### Crystals of space group P6_3/mmc: density and mean nearest-neighbour distance

We report here the density and mean nearest-neighbour distance of 12 crystals of space group P6_3/mmc, as calculated at the rSCAN level in VASP. The mean atomic mass is not a calculated quantity but follows directly from the chemical formula.

```
crystal  density (g/cm³)  mean atomic mass (u)  mean nearest-neighbour distance (Å)
MgS2               2.412                  29.5                                2.249
Ge                 5.250                  72.6                                2.458
ScN                3.646                  29.5                                2.145
TaMoN2            12.230                  76.2                                2.179
Ru3W              14.448                 121.8                                2.677
Sn                 5.561                 118.7                                2.840
PbTe               6.431                 167.4                                3.179
MgSe2              4.091                  60.7                                2.495
NbMoN2             8.611                  54.2                                2.174
Au                18.607                 197.0                                2.891
Ag                10.374                 107.9                                2.894
MgTe2              4.691                  93.2                                2.843
```

The mean nearest-neighbour distance and the mean atomic mass broadly increase together across the table. MgSe2 and TaMoN2 depart from this pattern: with 2.495 Å against 2.179 Å, MgSe2 has the larger mean nearest-neighbour distance, yet its mean atomic mass of 60.7 u is lower than the 76.2 u found for TaMoN2. Au and Ag have almost the same mean nearest-neighbour distance (2.891 Å and 2.894 Å) but clearly different values of the mean atomic mass (197.0 u and 107.9 u).